Calculations with LDA in SIESTA 5.4.2 give the band gap and effective hole mass of the 8 crystals that contain oxygen shown in the table. Before these calculations, the structures were relaxed with PBE. The mean atomic mass follows directly from the composition and is not a result of the calculations. Measured band gaps are usually larger than those obtained with LDA.

```
crystal        structure  mean atomic mass (u)  band gap (eV)  hole mass (mₑ)
MgZn2SnO4           C2/m                    42          1.178            0.86
Li2TaNbO6             R3                    38          3.354            1.85
YMg4NbO8             I-4                    29          2.980            3.71
Zr3HfO8             R-3m                    48          3.203            0.71
KZr2BiO6            C2/m                    53          2.938            0.70
KBe2BH2O3            R32                    13          4.479            2.04
Sc3AlO6               Cm                    26          3.527            2.40
TaNbAl2Pb4O12     I4/mmm                    67          1.085            0.48
```

The mean atomic mass broadly runs against the band gap: crystals whose band gap is larger mostly have a lower mean atomic mass. The tendency does not hold for Li2TaNbO6 and YMg4NbO8: the band gap of Li2TaNbO6 is larger (3.354 eV against 2.980 eV), while its mean atomic mass is higher (38 u against 29 u).

Of the crystals listed, KBe2BH2O3 has the largest band gap (4.479 eV) and TaNbAl2Pb4O12 the smallest band gap (1.085 eV). The band gap of YMg4NbO8 (2.980 eV) is close to that of KZr2BiO6 (2.938 eV), while the mean atomic mass is 29 u and 53 u respectively.